# On the formation energy, Fermi velocity and maximum atomic spin moment of crystals that contain mercury

In the table that follows, 7 crystals that contain mercury are listed together with their formation energy, Fermi velocity and maximum atomic spin moment. These values were not measured but calculated, with PBEsol in Quantum ESPRESSO 7.5.

```
crystal   structure  formation energy (eV/atom)  mean Fermi velocity (×10⁵ m/s)  max. spin moment of an atom (μB)
MnHgTe2       P-4m2                      -0.012                             3.2                               4.2
TiHg         P4/nmm                      -0.096                             2.9                               0.2
MnHgTeSe       P3m1                      -0.073                             2.7                               4.1
MnHgSeS         R3m                      -0.385                             3.0                               2.5
CoHgO2          R3m                      -0.431                             2.0                               0.6
MnHgTe2         R3m                      -0.004                             2.8                               4.2
MnHgTe2       P-3m1                      -0.080                             4.0                               2.9
```

Averaged over the 4 crystals that contain tellurium, the maximum atomic spin moment came to 3.9 μB, against 1.1 μB for the remaining crystals. In most cases, a crystal with a higher formation energy than another also had a larger maximum atomic spin moment. This did not hold for TiHg and MnHgSeS. The formation energy of TiHg was higher (-0.096 eV/atom against -0.385 eV/atom), while its maximum atomic spin moment was smaller (0.2 μB against 2.5 μB).